The electron affinity and band gap below were calculated for 11 films with (110) faces with HSE06@PBE, using GPAW. The geometries used here were relaxed with PBEsol beforehand.

```
crystal      crystal structure             film  electron affinity (eV)  band gap (eV)
SrF2(110)             fluorite           10.2 Å                     0.8          7.471
BeO(110)              P4_2/mnm            4.9 Å                     1.8          6.815
Si(110)                   C2/m  6.5 Å, H-capped                     2.8          2.803
MgO(110)             rock salt            4.5 Å                     2.8          2.894
ZnSe(110)          zinc blende            4.0 Å                     3.1          3.413
InAgS2(110)              I-42d            4.1 Å                     3.8          3.020
ZnSe2(110)                Pa-3            6.6 Å                     3.9          1.634
AgCl(110)            rock salt            3.9 Å                     4.0          3.214
BeTe(110)          zinc blende            5.9 Å                     4.0          1.817
CdS(110)           zinc blende           18.6 Å                     4.4          2.250
SnO2(110)               rutile            6.7 Å                     6.5          2.626
```

- The largest electron affinity belongs to SnO2(110) at 6.5 eV, the smallest electron affinity to SrF2(110) at 0.8 eV.
- Electron affinity and band gap mostly run opposite: a larger electron affinity usually comes with a smaller band gap.
- AgCl(110) goes against this: its electron affinity is larger than that of Si(110) (4.0 eV against 2.8 eV), yet its band gap is larger (3.214 eV against 2.803 eV).